### Calculated shear modulus, transverse speed of sound and elastic constant C12 for crystals of space group P3m1 that contain copper

Below you will find 10 crystals of space group P3m1 that contain copper with their shear modulus, transverse speed of sound and elastic constant C12, all of them computed with EAM in LAMMPS.

| crystal | shear modulus (GPa) | transverse speed of sound (km/s) | C12 (GPa) |
|---|---|---|---|
| Ti2AlCu | 29.75 | 2.51 | 82.76 |
| Al3Cu4Ag3 | 31.19 | 2.07 | 102.72 |
| CoCu2Ag | 33.48 | 1.91 | 114.32 |
| CoCuAg | 38.64 | 2.04 | 105.20 |
| Fe2NiCu | 39.57 | 2.18 | 139.07 |
| Cu3AgPt2 | 45.49 | 1.79 | 129.15 |
| CuAg | 46.18 | 2.17 | 124.74 |
| CuAgPt | 50.68 | 1.89 | 131.85 |
| Co10NiCu | 66.58 | 2.75 | 151.06 |
| Co5Ni2Cu | 67.70 | 2.77 | 143.23 |

Crystals with a higher elastic constant C12 mostly have a higher shear modulus as well. This does not hold for Fe2NiCu and CuAg. Although Fe2NiCu has a higher elastic constant C12, 139.07 GPa against 124.74 GPa, its shear modulus of 39.57 GPa is lower than the 46.18 GPa of CuAg. The lowest elastic constant C12 belongs to Ti2AlCu, at 82.76 GPa. The highest belongs to Co10NiCu, at 151.06 GPa.